## Calculated volume per atom, formation energy and Young's modulus of crystals that contain lanthanum

The table below gives the volume per atom, formation energy and Young's modulus of 10 crystals that contain lanthanum, as calculated with PET-OMat-S in UPET.

\begin{tabular}{lrrr}
\hline
crystal & volume per atom (Å³) & formation energy (eV/atom) & Young's modulus (GPa) \\
\hline
LaTiAl4 (P6/mmm) & 20.33 & -0.352 & 120 \\
LaCeAl2Sn2 (P-6m2) & 26.19 & -0.520 & 82 \\
LaY3Al8 (I-42d) & 20.94 & -0.526 & 132 \\
La4MnFe3Si4 (I-42m) & 20.45 & -0.560 & 90 \\
LaCe2Ir9 (R3m) & 18.32 & -0.577 & 159 \\
Th2LaCd3Ir3 (Amm2) & 22.98 & -0.600 & 84 \\
LaNdAl2Si2 (Imm2) & 22.35 & -0.660 & 130 \\
NaLi2LaSb2 (P-3m1) & 24.76 & -0.830 & 70 \\
La5As4P (Immm) & 29.30 & -1.564 & 93 \\
La2TeS2 (P-3m1) & 30.55 & -2.051 & 57 \\
\hline
\end{tabular}

Where the Young's modulus is higher, the volume per atom is mostly smaller. Against this tendency, LaY3Al8 has a higher Young's modulus than LaTiAl4 (132 GPa against 120 GPa) and still a larger volume per atom (20.94 Å³ against 20.33 Å³). Likewise, LaNdAl2Si2 does not follow the tendency when set beside La4MnFe3Si4. At 130 GPa, its Young's modulus is higher than the 90 GPa of La4MnFe3Si4, while its volume per atom (22.35 Å³) is larger than that of La4MnFe3Si4 (20.45 Å³). Of all crystals listed, LaCe2Ir9 has the highest Young's modulus, at 159 GPa, and La2TeS2 the lowest, at 57 GPa.